# Computed ionisation energy and minimum direct gap for a set of sheets that contain chlorine

This entry collects ionisation energy and minimum direct gap for 6 sheets that contain chlorine. The values come from LDA calculations carried out in VASP 6.6.1.

| crystal | form | ionisation energy (eV) | minimum direct gap (eV) |
|---|---|---|---|
| CdCl2 | turned 180°, Cl over Cl | 7.993 | 3.74 |
| ZnCl2 | single layer | 7.816 | 4.64 |
| ZrHfN2Cl2 | single layer | 6.771 | 2.22 |
| HgCl2 | single layer | 7.683 | 2.41 |
| MgCl2 | single layer | 8.325 | 6.05 |
| ZnCd3Cl8 | single layer | 7.908 | 4.03 |

As a rule, though not always, a higher ionisation energy comes with a larger minimum direct gap. The tendency does not hold for CdCl2 and ZnCl2. Although CdCl2 has a higher ionisation energy (7.993 eV, against 7.816 eV for ZnCl2), its minimum direct gap of 3.74 eV is smaller than the 4.64 eV of ZnCl2. Of the crystals listed, MgCl2 has the highest ionisation energy (8.325 eV) and ZrHfN2Cl2 the lowest (6.771 eV).